We report here the transverse speed of sound and bulk modulus of 13 crystals that contain strontium. Each value comes from an r2SCAN+rVV10 calculation run in the unnamed code.

```
crystal     structure  transverse speed of sound (km/s)  bulk modulus (GPa)
SrSb2O6         P-31m                             3.064               105.8
Ba3SrSi8          R32                             3.112                60.2
SrBiSbO6         P312                             2.654                95.2
SrHfAl2O6      P4/mmm                             4.651               220.2
SrSeO3         P2_1/m                             2.647                62.7
Sr2SiN2Cl2       C2/m                             2.300                44.2
Sr2CuTeO6        I4/m                             3.050               138.6
SrO2           I4/mmm                             3.274                91.6
SrCaZr2O6        Cmmm                             4.429               162.4
BaSr3Si8          R32                             3.197                63.1
Sr2HfPbO6       Fm-3m                             3.303               157.4
SrBi2O6         P-31m                             2.347                86.5
Sr2HfGeO6       Fm-3m                             4.051               192.6
```

There is a general tendency for the bulk modulus to be higher in crystals whose transverse speed of sound is higher. An exception is found in Ba3SrSi8 and SrBiSbO6. The transverse speed of sound is 3.112 km/s for Ba3SrSi8 and 2.654 km/s for SrBiSbO6, so Ba3SrSi8 has the higher transverse speed of sound, while its bulk modulus, 60.2 GPa, is lower than that of SrBiSbO6, 95.2 GPa.